Collected below are 13 films that contain germanium and their mean nearest-neighbour distance and density of states near the Fermi level, each value the result of an r2SCAN calculation in VASP 6.6.1.

<table>
<tr><th>crystal</th><th>crystal structure</th><th>film</th><th>mean nearest-neighbour distance (Å)</th><th>DOS within 0.2 eV of the Fermi level (states/eV per atom)</th></tr>
<tr><td>Ge2Sn3(100)</td><td>P4/mbm</td><td>12.0 Å</td><td>2.886</td><td>0.4</td></tr>
<tr><td>TiGe2(001)</td><td>Fddd</td><td>8.7 Å</td><td>2.612</td><td>0.8</td></tr>
<tr><td>LiPd2Ge(110)</td><td>Heusler</td><td>4.2 Å</td><td>2.600</td><td>0.4</td></tr>
<tr><td>TiTa2Si3Ge3(001)</td><td>C2</td><td>20.0 Å</td><td>2.595</td><td>0.5</td></tr>
<tr><td>NbWSi2Ge2(100)</td><td>C2/m</td><td>8.1 Å</td><td>2.577</td><td>0.5</td></tr>
<tr><td>TiPtGe2(110)</td><td>Pmc2_1</td><td>8.9 Å</td><td>2.511</td><td>0.5</td></tr>
<tr><td>PtGe(001)</td><td>Pnma</td><td>15.2 Å</td><td>2.483</td><td>0.3</td></tr>
<tr><td>TiNiGe2(100)</td><td>Pmn2_1</td><td>7.7 Å</td><td>2.456</td><td>0.6</td></tr>
<tr><td>NiPdSiGe(010)</td><td>Pmc2_1</td><td>17.8 Å</td><td>2.359</td><td>0.4</td></tr>
<tr><td>TiCoSiGe(100)</td><td>Pmn2_1</td><td>3.8 Å</td><td>2.343</td><td>1.0</td></tr>
<tr><td>CoNiGe2(010)</td><td>Pmn2_1</td><td>15.9 Å</td><td>2.326</td><td>0.6</td></tr>
<tr><td>CoPtSiGe(100)</td><td>Pmn2_1</td><td>5.2 Å</td><td>2.296</td><td>0.6</td></tr>
<tr><td>Si3Ge4C(11-20)</td><td>P3m1</td><td>5.6 Å</td><td>2.223</td><td>0.2</td></tr>
</table>

Whatever connection there may be between mean nearest-neighbour distance and density of states near the Fermi level, it does not show up in these numbers.